Here we look at 10 crystals of space group P3m1 that contain nitrogen. Their band gaps, given in the table, come from calculations with HSE06 carried out in VASP 6.6.1. The calculations were done on structures relaxed beforehand with a separate method, r2SCAN. The mean atomic mass is fixed by the formula, so it is not among the calculated results.

```
crystal,band gap (eV),mean atomic mass (u)
Ga2AsN,0.000,57.09
AlGa2SbN2,0.000,52.70
AlGa2PN2,0.000,37.57
Ga5BAs2N4,0.000,47.11
InBAsN,0.000,53.64
AlB3P2N2,1.576,18.67
ScIn2BN4,1.655,42.68
Sc5In3N8,1.849,42.58
Sc5BN6,2.489,26.64
ScGa2BN4,3.300,31.41
```

If we order the crystals by mean atomic mass, the band gap mostly decreases along the list, so a higher mean atomic mass tends to come with a smaller band gap. ScIn2BN4 and AlGa2PN2 go against this tendency. ScIn2BN4 has the higher mean atomic mass (42.68 u against 37.57 u), yet its band gap is larger: 1.655 eV against 0.000 eV. Averaging the band gap over the 4 crystals that contain scandium gives 2.323 eV, compared with 0.263 eV for the rest.